I calculated the transverse speed of sound and density of 10 crystals that contain cadmium with PET-OMat-S, using UPET, and the table lists the results.

| crystal | transverse speed of sound (km/s) | density (g/cm³) |
|---|---|---|
| MgCdHgS3 (P3m1) | 1.9 | 4.7 |
| MnCd3S4 (Amm2) | 1.9 | 4.3 |
| Cd4Te2SeS (P4/mmm) | 2.0 | 6.6 |
| Mg3Zn2Cd3Se8 (Pm) | 2.0 | 4.5 |
| BeCd2Se2S (Imm2) | 2.1 | 4.9 |
| ZnCdO2 (P4/mmm) | 2.6 | 7.2 |
| Zn5CdSeS5 (P3m1) | 2.6 | 4.3 |
| SrCd3O4 (Pm-3m) | 2.7 | 6.9 |
| Be4CdSe3S2 (I-4m2) | 3.2 | 4.1 |
| BeCdSi2P4 (I-4) | 3.9 | 3.3 |

In this table the density and the transverse speed of sound show no clear relation. A mean transverse speed of sound of 3.1 km/s for the 3 crystals that contain beryllium stands against a mean of 2.2 km/s for all others.